Calculations with r2SCAN in VASP 6.6.1 yielded the maximum atomic spin moment and outward shift of the neighbours of 7 iodine vacancies, which are listed below.

```
crystal   crystal structure                                      defect  max. spin moment of an atom (μB)  mean outward shift of neighbours (Å)
Mg2AlIN2              I-4m2                 I vacancy, cell of 29 atoms                              0.03                                 -0.24
NaAlI4                 Pnma   I vacancy (site 1 of 3), cell of 23 atoms                              0.20                                 -0.20
TlPbI3                 Cmcm   I vacancy (site 2 of 2), cell of 29 atoms                              0.14                                 -0.11
BaI2                  P-62m  I vacancy (11-fold site), cell of 26 atoms                              0.02                                 -0.02
BaIF                 P4/nmm                 I vacancy, cell of 23 atoms                              0.01                                 -0.02
Sr2H3I                P-3m1                 I vacancy, cell of 23 atoms                              0.02                                 -0.01
Cs2PtI6               Fm-3m                 I vacancy, cell of 35 atoms                              0.40                                  0.08
```

A comparison of the outward shift of the neighbours with the maximum atomic spin moment reveals no clear trend for the crystals listed. The maximum atomic spin moment ranges from 0.01 μB for the I vacancy in BaIF to 0.40 μB for the I vacancy in Cs2PtI6.